# Formation energy, elastic constant C12 and Debye temperature of crystals that contain aluminium, as calculated

Each row is one of 14 crystals that contain aluminium, and the columns give the formation energy, elastic constant C12 and Debye temperature. The numbers are calculated, using PBEsol as implemented in the unnamed code.

| crystal | structure | formation energy (eV/atom) | C12 (GPa) | elastic Debye temperature (K) |
|---|---|---|---|---|
| AlCuAg | P3m1 | −0.030 | 98.74 | 312.00 |
| AlCuRh | half-Heusler | −0.075 | 147.28 | 131.31 |
| AlNi2AgTe4 | I-42m | −0.106 | 58.79 | 155.50 |
| MnAl3 | Cu3Au type | −0.127 | 80.50 | 568.66 |
| TiNbAlMo | F-43m | −0.230 | 155.19 | 360.87 |
| Al5RhMo2 | P4/mmm | −0.232 | 156.39 | 452.58 |
| Al3CuP2Te2 | P-4m2 | −0.402 | 35.79 | 329.05 |
| AlRhRuMo | P4mm | −0.469 | 105.47 | 497.61 |
| Al3NiCuIr | P4mm | −0.613 | 140.22 | 463.56 |
| Al4CoIr2 | R-3m | −0.729 | 133.62 | 394.40 |
| AlPd | R-3m | −0.737 | 114.41 | 378.06 |
| Ti3VAl2N2 | P3m1 | −1.190 | 76.47 | 750.82 |
| AlGa3O6 | R3 | −2.214 | 172.81 | 672.54 |
| ScAlIn2O6 | P-6m2 | −2.432 | 161.12 | 524.31 |

Of all the crystals here, AlCuAg has the highest formation energy, at −0.030 eV/atom, and ScAlIn2O6 has the lowest, at −2.432 eV/atom. The Debye temperature and the formation energy mostly pull in opposite directions here. Where the Debye temperature is higher, the formation energy is usually lower. MnAl3 and AlPd go against the trend. MnAl3 has the higher Debye temperature of the two (568.66 K versus 378.06 K), but its formation energy of −0.127 eV/atom is higher than the −0.737 eV/atom we get for AlPd. One caution: from calculations like these we cannot tell whether all of these crystals can be made, and some of them exist only on paper.